## Crystals of space group I-42m: band gaps

Here are calculated band gaps for 10 crystals of space group I-42m. The calculations were done with PBE+U in VASP 6.6.1. Before these calculations, the structures had been relaxed with PBEsol. Mean atomic masses are not from the calculations but from the formulas.

```
crystal    band gap (eV)  mean atomic mass (u)
KScTi2O6            2.54                 27.58
KYSi2O6             3.64                 28.02
SrCaTi2O6           2.80                 31.94
KYTi2O6             2.66                 31.97
MgZn3O4             1.87                 35.56
KScZr2O6            3.14                 36.25
KYSn2O6             1.85                 46.14
KScHf2O6            3.23                 53.70
KYHf2O6             4.15                 58.10
KYPb2O6             0.00                 63.84
```

Band gap does not follow mean atomic mass in any obvious way in these data. The largest band gap in the table belongs to KYHf2O6 (4.15 eV), the smallest to KYPb2O6 (0.00 eV).